### Germanium-doped crystals: gap between filled and empty levels and maximum atomic spin moment

Below are the gap between filled and empty levels and maximum atomic spin moment of 9 germanium-doped crystals. They come from HSE06@PBE calculations in GPAW 26.7.0. We used structures relaxed with r2SCAN.

| crystal | crystal structure | defect | gap between filled and empty levels (eV) | max. spin moment of an atom (μB) |
|---|---|---|---|---|
| BN | – | Ge-doped, sheet, cell of 32 atoms | 2.0 | 0.2 |
| LaAlO3 | Cmcm | Ge-doped, cell of 30 atoms | 1.7 | 0.2 |
| PbSb2S3O3 | Cm | Ge-doped, cell of 27 atoms | 1.3 | 0.3 |
| YAlO3 | R32 | Ge-doped, cell of 40 atoms | 1.2 | 0.2 |
| Al5BN6 | R3 | Ge-doped, cell of 48 atoms | 1.2 | 0.2 |
| AlBN2 | P3m1 | Ge-doped, cell of 36 atoms | 1.1 | 0.1 |
| P | – | Ge-doped, sheet, cell of 32 atoms | 1.1 | 0.1 |
| MgSiAs2 | I-42d | Ge-doped, cell of 32 atoms | 0.7 | 0.1 |
| BPS4 | I-4 | Ge-doped, cell of 30 atoms | 0.7 | 0.1 |

In most cases, a larger gap between filled and empty levels goes with a larger maximum atomic spin moment. An exception is Ge-doped BN. Its gap between filled and empty levels of 2.0 eV is larger than the 1.3 eV of Ge-doped PbSb2S3O3. Its maximum atomic spin moment of 0.2 μB is smaller than the 0.3 μB of Ge-doped PbSb2S3O3.